# Selected crystals that contain oxygen: calculated band gaps

The table lists the band gaps of 9 crystals that contain oxygen, calculated with LAK in VASP. Crystal structures were relaxed beforehand with LDA. The mean atomic mass is not a calculated result. It follows from the chemical formula.

```
crystal    structure  mean atomic mass (u)  band gap (eV)
HfO2          Pca2_1                    70            5.2
TaRuO4          Cmmm                    58            0.0
Ta2NbRuO8       Cmm2                    57            0.0
ZrHfO4          Pmmn                    56            4.9
BaSrZr2O6       Pmm2                    50            4.1
SnO2          rutile                    50            2.4
ZrO2          Pca2_1                    41            4.6
Sr2TiMnO6     P4/mmm                    37            0.0
CaZnSi2O6       C2/c                    26            5.3
```

Ta2NbRuO8 (mean atomic mass 57 u) and ZrHfO4 (mean atomic mass 56 u) are nearly equal in mean atomic mass but not in band gap, which is 0.0 eV for Ta2NbRuO8 and 4.9 eV for ZrHfO4. The band gap does not follow the mean atomic mass in any consistent way here. For the 3 members that contain zirconium, the mean band gap is 4.5 eV. For all other members it is 2.1 eV.